Films that contain magnesium: band gap and mean nearest-neighbour distance

This data set lists the band gap and mean nearest-neighbour distance of 13 films that contain magnesium, all calculated with PBEsol in VASP 6.6.1.

```
crystal	crystal structure	film	band gap (eV)	mean nearest-neighbour distance (Å)
Mg2Si3GeN6(110)	–	10 Å, Ge at the surface	2.11	1.7917
MgS(110)	rock salt	3.7 Å	2.10	2.3832
Mg3Hg2SeS4(11-20)	R3m	8.2 Å	1.57	2.4365
La3Y3Mg2(111)	–	12 Å, Y at the surface	0.00	3.3664
BaMg2(10-10)	–	11 Å, Mg at the surface	0.00	3.2972
MgAg3(100)	–	8 Å, Mg at the surface	0.00	2.8413
MgTaN2(110)	P4/mmm	8.7 Å	0.00	2.1100
MgCd2(0001)	–	7 Å, Cd at the surface	0.00	2.9604
Ca2Mg4Ge3(111)	–	11 Å, Ca at the surface	0.00	2.7846
YMg(110)	CsCl type	16.1 Å	0.00	3.2213
MgCd3(0001)	–	10 Å, Mg at the surface	0.00	3.0602
SrCaMg4(10-10)	–	11 Å, Sr at the surface	0.00	3.2110
MgAl7(11-20)	R-3m	5.8 Å	0.00	2.7897
```

The mean nearest-neighbour distance ranges from 1.7917 Å for Mg2Si3GeN6(110) to 3.3664 Å for La3Y3Mg2(111). Crystals with a larger mean nearest-neighbour distance mostly have a smaller band gap, though not in every case. Mg3Hg2SeS4(11-20) and MgTaN2(110) go against this tendency. The mean nearest-neighbour distance of Mg3Hg2SeS4(11-20) (2.4365 Å) is larger than that of MgTaN2(110) (2.1100 Å), yet its band gap (1.57 eV) is larger than the band gap of MgTaN2(110) (0.00 eV).